Elastic constant C33, Debye temperature and minimum direct gap of crystals of space group R3m

Each row is one of 7 crystals of space group R3m, and the columns give its elastic constant C33, Debye temperature and minimum direct gap as calculated with PBEsol using VASP 6.6.1.

| crystal | C33 (GPa) | elastic Debye temperature (K) | minimum direct gap (eV) |
|---|---|---|---|
| NbCu3Te3Se | 61 | 222.2 | 1.413 |
| RbClO3 | 15 | 223.0 | 5.130 |
| Ga3AlAs4 | 142 | 342.5 | 0.637 |
| MgS | 85 | 350.1 | 3.323 |
| Al7Sb2As2P3 | 139 | 383.8 | 0.650 |
| Ga3In2N5 | 337 | 475.5 | 0.174 |
| Si7Ge | 188 | 567.6 | 1.258 |

There is a clear tendency in the table. Crystals whose minimum direct gap is larger usually have an elastic constant C33 that is lower. NbCu3Te3Se and MgS break the rule: MgS has a larger minimum direct gap (3.323 eV against 1.413 eV) and still a higher elastic constant C33 (85 GPa against 61 GPa).